# Mean nearest-neighbour distance and surface energy for a set of films that contain lanthanum

Below are the mean nearest-neighbour distance and surface energy of 12 films that contain lanthanum. All values come from PET-OMat-S calculations run in UPET.

```
crystal        crystal structure    film  mean nearest-neighbour distance (Å)  surface energy (J/m²)
LaIrP(110)                I4_1md   7.3 Å                                2.546                   1.01
La3Pb7(100)                 Cmmm   4.8 Å                                3.321                   0.61
LaGa2Ni(100)                Cmmm  10.7 Å                                2.595                   1.02
LaIrGe3(100)                I4mm   8.9 Å                                2.598                   0.92
La2CuO4(100)              I4/mmm   5.9 Å                                2.152                   0.96
LaVO4(110)              I4_1/amd   5.3 Å                                1.849                   0.58
La2SO2(11-20)              P-3m1   8.0 Å                                2.422                   0.81
LaP(001)               rock salt  12.1 Å                                2.946                   0.59
La3Sn(111)            Cu3Au type   8.7 Å                                3.456                   0.67
LaSb2(110)                  Cmce   6.6 Å                                3.059                   0.63
LaMn2Si2(101)             I4/mmm   7.5 Å                                2.454                   1.53
LiLaVO4(100)              P4/nmm   7.6 Å                                2.005                   0.76
```

For the surface energy, the range runs from 0.58 J/m² for LaVO4(110) up to 1.53 J/m² for LaMn2Si2(101). The mean nearest-neighbour distance and the surface energy appear unrelated in this table, at least in any clear way. The mean nearest-neighbour distance barely differs between La2SO2(11-20) (2.422 Å) and LaMn2Si2(101) (2.454 Å), yet the surface energy is 0.81 J/m² for the first and 1.53 J/m² for the second.